Calculations with PET-OMat-S in UPET were carried out for 14 crystals that contain gallium, and the resulting longitudinal speed of sound, transverse speed of sound and estimated Vickers hardness are collected in the table. Unlike the other columns, the mean atomic mass is taken from the formula rather than from the calculations.

```
crystal        structure  longitudinal speed of sound (km/s)  transverse speed of sound (km/s)  mean atomic mass (u)  estimated Vickers hardness (GPa)
Al2GaBN4           I-42m                                 9.9                              5.93                  23.8                                22
GaAl3N4            P-43m                                 9.4                              5.52                  25.8                                18
GaBPN             Pmn2_1                                 8.4                              5.17                  31.4                                18
AlGaInN3            P2_1                                 7.1                              4.06                  42.3                                14
Al3Ga4As7            R3m                                 5.1                              2.97                  63.2                                 6
Al2Ga2SbAs3           Cm                                 4.9                              2.85                  67.5                                 5
Ga2In2AsP3          Amm2                                 4.9                              2.77                  67.1                                 5
AlGa3In4As4P4         P1                                 4.8                              2.71                  69.9                                 5
Al2GaInSb2As2         Pm                                 4.4                              2.50                  79.0                                 4
Ga3Sb2P             Imm2                                 4.4                              2.57                  80.6                                 5
AlGaIn2SbAs3        Pmm2                                 4.2                              2.39                  84.1                                 4
AlGa3Sb4           P-43m                                 4.2                              2.46                  90.4                                 5
Al2GaInSb4         P-42m                                 4.1                              2.30                  90.7                                 4
Ga5BSb5As           Pmm2                                 4.0                              2.13                  86.9                                 4
```

In terms of transverse speed of sound, Al2GaBN4 comes out on top with 5.93 km/s, and Ga5BSb5As at the bottom with 2.13 km/s. A higher longitudinal speed of sound mostly goes together with a higher transverse speed of sound in this table.